The band gap and ionisation energy of 10 sheets that contain cadmium were calculated with HSE06@PBE by means of GPAW. The values are reported in the table below. All calculations were performed on structures that had been relaxed with r2SCAN+D3(BJ) beforehand.

```
crystal            form  band gap (eV)  ionisation energy (eV)
Zn3CdCl8       2 layers          5.563                     8.7
CdMoTeO6   single layer          4.682                     8.9
Cd3Br4Cl2      2 layers          4.340                     8.1
CdGeBr6    single layer          2.610                     7.7
CdI2           3 layers          3.143                     6.9
CdCl2          3 layers          5.008                     8.9
CdH2O2         4 layers          3.454                     5.6
CdBr2          5 layers          3.993                     8.0
MgCd2Cl6       3 layers          5.249                     8.9
CdPbTe2    single layer          1.641                     6.0
```

When the 4 crystals that contain chlorine are taken separately, their ionisation energies average 8.7 eV. The other crystals average 7.2 eV. As a rule, though not without exceptions, the crystals with the larger band gaps are also those with the higher ionisation energies. An exception is provided by Zn3CdCl8 and CdMoTeO6. The band gap is larger for Zn3CdCl8, at 5.563 eV compared with 4.682 eV, yet the ionisation energy of Zn3CdCl8 is lower, at 8.7 eV compared with 8.9 eV.